### A table of estimated Vickers hardness and bulk modulus for crystals of space group Pm

Here are 10 crystals of space group Pm, each with its estimated Vickers hardness and bulk modulus as calculated with PBEsol in the unnamed code.

```
crystal      estimated Vickers hardness (GPa)  bulk modulus (GPa)
GaIn3P4                                   5.3                  70
GaInAsP                                   5.5                  68
AlGaSbP                                   5.7                  66
AlGaIn2P4                                 5.8                  76
AlGa5As3P2N                               6.9                  82
AlIn3N4                                   9.8                 149
Si5SnN8                                  13.3                 183
Si2GeN4                                  15.5                 221
Ga3AlN4                                  16.5                 192
Si7SnC8                                  24.7                 208
```

The bulk modulus mostly goes up with the estimated Vickers hardness. AlGaSbP and GaIn3P4 run the other way. The estimated Vickers hardness of AlGaSbP, at 5.7 GPa, is higher than the 5.3 GPa of GaIn3P4, yet the bulk modulus of AlGaSbP is lower, at 66 GPa against 70 GPa. Si2GeN4 has the highest bulk modulus in the table, at 221 GPa. AlGaSbP has the lowest bulk modulus, at 66 GPa.